# Band gaps in crystals that contain tellurium

This entry lists 12 crystals that contain tellurium together with their band gaps, which I obtained from PBE0@PBE calculations in GPAW. The geometries come from an earlier relaxation with r2SCAN+D3(BJ). Unlike the other columns, the mean atomic mass needs no calculation, since the formula fixes it.

```
crystal     structure  mean atomic mass (u)  band gap (eV)
WMoTe2S2           Cm                  99.9            1.6
Mo4Te2SeS5         Cm                  73.2            1.8
InSbTe2Se         R3m                 114.2            0.9
BiSbTe2Se          Cm                 133.0            1.2
Ga5InTe6           Cm                 102.4            1.5
Bi5SbTe9           Cm                 154.3            1.2
W4Te3Se5           Cm                 126.1            1.9
As4TeSeS4        Imm2                  63.4            2.8
Al2TeSe          P3m1                  65.1            2.3
W3MoTe2S6          Pm                  91.3            1.8
W4TeSe4S3          Cm                 106.3            2.0
Ga4Te3S            Cm                  86.7            1.6
```

Of all entries, As4TeSeS4 comes out with the largest band gap (2.8 eV), while InSbTe2Se has the smallest (0.9 eV). As a rule, a higher mean atomic mass goes with a smaller band gap in this table. Compare W4TeSe4S3 with Ga4Te3S: the first has the higher mean atomic mass (106.3 u against 86.7 u) and still the larger band gap (2.0 eV against 1.6 eV). The 3 crystals that contain antimony have a mean band gap of 1.1 eV, the others one of 1.9 eV.